## Summary of density and minimum direct gap across crystals of space group Imm2

Below are 14 crystals of space group Imm2 with their density and minimum direct gap. All values were calculated with PBEsol in Quantum ESPRESSO.

```
crystal       density (g/cm³)  minimum direct gap (eV)
Mg2Hg3Te5                6.26                      0.3
ScAlInN3                 5.89                      2.1
Cd2HgS3                  5.77                      0.4
Sr2Ca2Bi2O               5.73                      0.9
Si2GeSnO8                5.58                      2.6
Cd3SeS2                  5.13                      0.7
Al2Ga2InSb5              5.09                      0.3
Ga2In3As2P3              4.99                      0.3
Al2Ga3Sb3As2             4.92                      0.3
YScAlN3                  4.91                      1.0
GaInBP3                  4.33                      0.3
Al2BAs3                  4.10                      0.9
Al2InP3                  3.30                      1.6
Al3AsP2                  2.84                      1.4
```

I can't see any clear relation between minimum direct gap and density in this table. Mg2Hg3Te5 has the highest density in the table, at 6.26 g/cm³, and Al3AsP2 the lowest, at 2.84 g/cm³. If you take the 4 crystals that contain phosphorus, their mean density comes to 3.87 g/cm³, against 5.34 g/cm³ for the remainder.